# Films with (010) faces and their density of states near the Fermi level and mean nearest-neighbour distance

We calculated the density of states near the Fermi level and mean nearest-neighbour distance of 19 films with (010) faces with PBEsol in the unnamed code. The results are collected in the table below.

| crystal | crystal structure | film | DOS within 0.2 eV of the Fermi level (states/eV per atom) | mean nearest-neighbour distance (Å) |
|---|---|---|---|---|
| SiC3N4(010) | – | 11 Å, Si at the surface | 0.218 | 1.45 |
| LiGaCo2O4(010) | C2/m | 5.7 Å | 0.767 | 1.88 |
| Si4C(010) | C2/m | 5.2 Å | 0.294 | 1.96 |
| YWO4(010) | Cmmm | 3.4 Å | 0.579 | 2.02 |
| TiMo3N2(010) | Imm2 | 6.3 Å | 0.662 | 2.03 |
| Ti2CN(010) | C2/m | 7.5 Å | 0.364 | 2.04 |
| Ta2VC3(010) | Immm | 6.5 Å | 0.472 | 2.09 |
| Pb5S2O8(010) | – | 15 Å, S at the surface | 0.125 | 2.18 |
| Zr2HfN3(010) | C2/m | 4.8 Å | 0.627 | 2.20 |
| Ni2Pd3PtSi3(010) | Amm2 | 10.6 Å | 0.319 | 2.33 |
| Al5Cu4Ag(010) | Cm | 6.1 Å | 0.319 | 2.49 |
| CoTe2(010) | Pnnm | 18.6 Å | 0.573 | 2.49 |
| HfPtSi2(010) | Pmn2_1 | 17.1 Å | 0.382 | 2.52 |
| AgMo(010) | P2_1/m | 10.2 Å | 0.656 | 2.54 |
| TaWSi4(010) | Cmmm | 15.9 Å | 0.350 | 2.57 |
| TiSiGe(010) | Fdd2 | 6.5 Å | 0.975 | 2.58 |
| Al2Cu(010) | Cmcm | 17.5 Å | 0.349 | 2.64 |
| NbW(010) | Cmmm | 9.0 Å | 0.840 | 2.72 |
| SiSn2Pb(010) | P2_1/m | 4.4 Å | 0.465 | 2.77 |

TiSiGe(010) has the highest density of states near the Fermi level, 0.975 states/eV per atom. Pb5S2O8(010) has the lowest, 0.125 states/eV per atom. In this table, the mean nearest-neighbour distance and the density of states near the Fermi level show no clear relation. Although NbW(010) and SiSn2Pb(010) are almost equal in mean nearest-neighbour distance (2.72 Å, 2.77 Å), they differ clearly in density of states near the Fermi level (0.840 states/eV per atom, 0.465 states/eV per atom).